Below are density of states near the Fermi level and work function of 9 films with (110) faces. All values come from AM05 calculations in SIESTA 5.4.2. Before the calculations, each structure was relaxed with PBE.

| crystal | crystal structure | film | DOS within 0.2 eV of the Fermi level (states/eV per atom) | work function (eV) |
|---|---|---|---|---|
| Zr2CN(110) | P4/mmm | 4.7 Å | 0.30 | 2.5 |
| Fe2NiRu(110) | P4/mmm | 6.3 Å | 1.71 | 4.7 |
| NiSiGe(110) | half-Heusler | 7.9 Å | 0.29 | 4.6 |
| Mn3Zn2Al(110) | P4/mmm | 3.9 Å | 0.93 | 3.9 |
| TiSiGe(110) | F222 | 6.4 Å | 0.51 | 4.5 |
| LuAu(110) | CsCl type | 5.0 Å | 0.55 | 3.0 |
| In2TeSe(110) | P4/mmm | 9.2 Å | 0.43 | 4.3 |
| GePb(110) | zinc blende | 18.2 Å | 0.22 | 4.1 |
| SrAg2(110) | Imma | 8.2 Å | 0.47 | 2.7 |

Fe2NiRu(110) has the largest work function in the table, 4.7 eV. The smallest work function, 2.5 eV, belongs to Zr2CN(110). There is no evident relation between the work function and the density of states near the Fermi level among the crystals listed.